# Point defects in crystals that contain oxygen: calculated maximum gap near the Fermi level and maximum atomic spin moment

The table below gives the maximum gap near the Fermi level and maximum atomic spin moment for 12 point defects in crystals that contain oxygen. All values were obtained from LDA calculations carried out in SIESTA. Prior to these calculations, the crystal structures were relaxed with HSE06.

| crystal | crystal structure | defect | max. gap near the Fermi level (eV) | max. spin moment of an atom (μB) |
|---|---|---|---|---|
| In2Ge2O7 | C2/m | Bi-doped, cell of 33 atoms | 0.9 | 0.212 |
| SrZrO3 | Pnma | P-doped, cell of 40 atoms | 1.6 | 0.644 |
| ScTaO4 | P2/c | 25% Ir | 1.9 | 1.004 |
| CdSiSnO5 | C2/c | Cd vacancy, cell of 47 atoms | 2.2 | 0.693 |
| ZrO2 | P4_2/nmc | Re-doped, cell of 48 atoms | 2.5 | 0.725 |
| Ta2O5 | C2/c | Ge-doped, cell of 28 atoms | 2.6 | 0.581 |
| Li7TaO6 | R3 | Zn-doped, cell of 28 atoms | 3.0 | 0.288 |
| CaTa4O11 | P6_322 | Hf-doped, cell of 32 atoms | 3.0 | 0.376 |
| LiNbO3 | R3c | In-doped, cell of 40 atoms | 3.0 | 0.469 |
| HfSiO4 | I4_1/amd | W-doped, cell of 48 atoms | 3.1 | 1.271 |
| MgAl2O4 | Cmcm | Cd-doped, cell of 70 atoms | 4.6 | 0.268 |
| KPH2O4 | Fdd2 | Si-doped, cell of 32 atoms | 4.8 | 0.418 |

No systematic correlation between the maximum gap near the Fermi level and the maximum atomic spin moment is apparent in these data. The maximum gap near the Fermi level ranges from 0.9 eV for Bi-doped In2Ge2O7 to 4.8 eV for Si-doped KPH2O4.